# Table of lattice parameter a, lattice parameter b and minimum direct gap for crystals of space group Pm that contain antimony

For each of 8 crystals of space group Pm that contain antimony, the table gives lattice parameter a, lattice parameter b and minimum direct gap. Values are results of r2SCAN+rVV10 calculations carried out with the unnamed code. It is not shown here that all of these crystals are obtainable. Several may exist only on paper.

<table>
<tr><th>crystal</th><th>a (Å)</th><th>b (Å)</th><th>minimum direct gap (eV)</th></tr>
<tr><td>Bi2Sb2Te3S3</td><td>7.063</td><td>4.139</td><td>0.23</td></tr>
<tr><td>AlGa4In3Sb8</td><td>7.684</td><td>4.428</td><td>0.24</td></tr>
<tr><td>SbAs3Te3Se3</td><td>7.036</td><td>3.967</td><td>0.26</td></tr>
<tr><td>Sb4Te4SeS</td><td>7.277</td><td>4.188</td><td>0.39</td></tr>
<tr><td>Bi3SbTe6</td><td>7.566</td><td>4.364</td><td>0.59</td></tr>
<tr><td>AlGa2SbAs2</td><td>7.117</td><td>4.112</td><td>0.66</td></tr>
<tr><td>Bi3SbTe3Se3</td><td>7.362</td><td>4.250</td><td>0.71</td></tr>
<tr><td>Sc3SbTe3Se3</td><td>7.024</td><td>4.042</td><td>1.23</td></tr>
</table>

The largest lattice parameter a in the table belongs to AlGa4In3Sb8 (7.684 Å), the smallest to Sc3SbTe3Se3 (7.024 Å). In general, the lattice parameter a is larger where the lattice parameter b is larger. The relation is a tendency, not a rule. The tendency does not hold for Bi2Sb2Te3S3 compared with AlGa2SbAs2. With a larger lattice parameter b (4.139 Å, against 4.112 Å for AlGa2SbAs2), Bi2Sb2Te3S3 has a smaller lattice parameter a, 7.063 Å against 7.117 Å.